The values in the table are not measured but calculated: density of states near the Fermi level and work function for 15 films that contain zirconium, obtained with LDA in SIESTA. The structures were not relaxed with the same method: that step was done earlier with PBEsol.

| crystal | crystal structure | film | DOS within 0.2 eV of the Fermi level (states/eV per atom) | work function (eV) |
|---|---|---|---|---|
| ZrTiSi2Ge2(100) | C2 | 6.5 Å | 0.57 | 4.12 |
| ZrTaC2(11-20) | R-3m | 9.6 Å | 0.38 | 3.56 |
| ZrAlCu2(110) | Heusler | 8.7 Å | 0.48 | 4.27 |
| Zr4ZnPt(100) | C2/m | 5.4 Å | 1.39 | 3.19 |
| Zr3CN2(010) | Immm | 6.9 Å | 0.30 | 2.79 |
| Zr2CN(110) | P4/mmm | 9.2 Å | 0.21 | 3.04 |
| ZrMoN2(11-20) | P-6m2 | 7.4 Å | 0.60 | 3.58 |
| ZrN(110) | rock salt | 6.4 Å | 0.45 | 2.79 |
| Zr3Al(111) | Cu3Au type | 10.0 Å | 1.51 | 3.89 |
| ZrTaN2(010) | C2/m | 6.1 Å | 0.51 | 3.53 |
| ZrSi(010) | Cmcm | 19.8 Å | 0.58 | 3.15 |
| ZrCuSiP(100) | P4/nmm | 3.6 Å | 0.42 | 4.74 |
| ZrTaIr2Si2(100) | Pmn2_1 | 3.9 Å | 0.67 | 4.08 |
| ZrVP(001) | Pnma | 7.8 Å | 0.84 | 3.60 |
| Zr2Ir(101) | I4/mcm | 10.6 Å | 1.14 | 3.49 |

Splitting the table helps: the 5 crystals that contain nitrogen average 3.15 eV in work function, while the others average 3.81 eV. The work function does not follow the density of states near the Fermi level in any clear way for these crystals.